## Numerical results for phosphorus-doped crystals: substitution energy, maximum atomic spin moment and gap between filled and empty levels

This table contains 11 phosphorus-doped crystals. For each, the substitution energy, maximum atomic spin moment and gap between filled and empty levels were calculated with r2SCAN in VASP 6.6.1.

| crystal | crystal structure | defect | substitution energy (eV) | max. spin moment of an atom (μB) | gap between filled and empty levels (eV) |
|---|---|---|---|---|---|
| Al2SiO5 | Pnma | P-doped, cell of 32 atoms | 8.822 | 0.383 | 1.02 |
| Li2MnO3 | C2/m | P-doped, cell of 36 atoms | 6.957 | 2.857 | 0.87 |
| MgSe | wurtzite | P-doped, cell of 48 atoms | 3.171 | 0.305 | 0.87 |
| GeSn3O8 | Immm | P-doped, cell of 24 atoms | 6.352 | 0.402 | 0.74 |
| WTeSe | – | P-doped, sheet, cell of 36 atoms | 1.266 | 0.183 | 0.40 |
| TiSiC2 | Cm | P-doped, cell of 40 atoms | 1.546 | 0.162 | 0.27 |
| TiO2 | Pnma | P-doped, cell of 24 atoms | 6.928 | 0.369 | 0.27 |
| SiCO4 | I4_1md | P-doped, cell of 24 atoms | 6.963 | 0.274 | 0.22 |
| CsFeS2 | Immm | P-doped, cell of 32 atoms | 2.259 | 3.361 | 0.09 |
| MnCdSe2 | Cm | P-doped, cell of 32 atoms | 2.074 | 4.382 | 0.04 |
| BeO | wurtzite | P-doped, cell of 72 atoms | 11.619 | 0.340 | 0.00 |

The maximum atomic spin moment ranges from 0.162 μB for P-doped TiSiC2 to 4.382 μB for P-doped MnCdSe2. In this set, the substitution energy does not follow the maximum atomic spin moment in any clear way. The defects are neutral, and their energies are for atoms exchanged with the pure elements.